**Mean nearest-neighbour distance, refractive index and minimum optical phonon frequency, crystals of space group Cmmm that contain fluorine**

The mean nearest-neighbour distance, refractive index and minimum optical phonon frequency of 6 crystals of space group Cmmm that contain fluorine were calculated with PBEsol, using the unnamed code, and are given in the table.

| crystal | mean nearest-neighbour distance (Å) | long-wavelength refractive index | min. optical phonon at Γ (cm⁻¹) |
|---|---|---|---|
| Sc2InF9 | 2.01 | 1.49 | 64.81 |
| LuSc2F9 | 2.02 | 1.48 | 16.36 |
| RbKAl2F8 | 1.98 | 1.44 | -34.01 |
| YSc2F9 | 2.03 | 1.47 | -62.11 |
| Sc2BiF9 | 2.04 | 1.55 | -152.13 |
| LaSc2F9 | 2.05 | 1.47 | -159.41 |

LaSc2F9 has the largest mean nearest-neighbour distance at 2.05 Å. RbKAl2F8 has the smallest mean nearest-neighbour distance at 1.98 Å. On the whole, minimum optical phonon frequency runs against mean nearest-neighbour distance: the larger the mean nearest-neighbour distance, the lower the minimum optical phonon frequency, with exceptions. One exception: the mean nearest-neighbour distance of Sc2InF9 is larger than that of RbKAl2F8, 2.01 Å against 1.98 Å, yet its minimum optical phonon frequency, 64.81 cm⁻¹, is higher than -34.01 cm⁻¹.

Where the table lists a negative frequency, the mode is imaginary, and the structure is not stable in this form.